### Computed density and mean nearest-neighbour distance for crystals with the zinc-blende structure

We ran PET-OMAD-S calculations in UPET for 12 crystals with the zinc-blende structure. The table shows the resulting density and mean nearest-neighbour distance.

```json
[
  {"crystal": "HfC", "density (g/cm³)": 10.122, "mean nearest-neighbour distance (Å)": 2.17},
  {"crystal": "LuS", "density (g/cm³)": 6.795, "mean nearest-neighbour distance (Å)": 2.54},
  {"crystal": "PbSe", "density (g/cm³)": 6.136, "mean nearest-neighbour distance (Å)": 2.93},
  {"crystal": "PbTe", "density (g/cm³)": 5.969, "mean nearest-neighbour distance (Å)": 3.12},
  {"crystal": "AgI", "density (g/cm³)": 5.774, "mean nearest-neighbour distance (Å)": 2.80},
  {"crystal": "PdSi", "density (g/cm³)": 5.728, "mean nearest-neighbour distance (Å)": 2.33},
  {"crystal": "PbS", "density (g/cm³)": 5.710, "mean nearest-neighbour distance (Å)": 2.83},
  {"crystal": "BeTe", "density (g/cm³)": 5.126, "mean nearest-neighbour distance (Å)": 2.43},
  {"crystal": "BaO", "density (g/cm³)": 4.955, "mean nearest-neighbour distance (Å)": 2.56},
  {"crystal": "SnTe", "density (g/cm³)": 4.612, "mean nearest-neighbour distance (Å)": 3.07},
  {"crystal": "GaSi", "density (g/cm³)": 3.747, "mean nearest-neighbour distance (Å)": 2.41},
  {"crystal": "ScN", "density (g/cm³)": 3.456, "mean nearest-neighbour distance (Å)": 2.10}
]
```

Sorted by density, the crystals show no clear pattern in mean nearest-neighbour distance. The density of PdSi is 5.728 g/cm³, close to the 5.710 g/cm³ of PbS. Yet the mean nearest-neighbour distance is 2.33 Å for PdSi and 2.83 Å for PbS.